### Crystals that contain hafnium: minimum direct gaps

I ran LDA calculations in Quantum ESPRESSO for 8 crystals that contain hafnium. The table gives their minimum direct gaps. I took structures that had already been relaxed with r2SCAN. Mean atomic mass needs no calculation here. The formula alone gives it.

| crystal | structure | mean atomic mass (u) | minimum direct gap (eV) |
|---|---|---|---|
| Hf3Ge3N8 | P-6 | 61.8 | 1.56 |
| HfSi2O6 | C222 | 36.7 | 5.00 |
| HfTi3O8 | Cm | 37.5 | 2.51 |
| MgHfAl2O6 | P4/mmm | 35.3 | 2.96 |
| HfPbO3 | R3m | 86.7 | 3.00 |
| HfGe4SnO8 | P2/m | 51.1 | 1.68 |
| HfSnPb2O6 | P4/mmm | 80.8 | 2.45 |
| HfMoO5 | I4mm | 50.6 | 0.91 |

For minimum direct gap, HfSi2O6 is at the top with 5.00 eV. HfMoO5 is at the bottom with 0.91 eV. There is no clear link between mean atomic mass and minimum direct gap among these crystals.

One limit applies to the whole list. The calculations do not show whether the crystals can be made, and some are only on paper.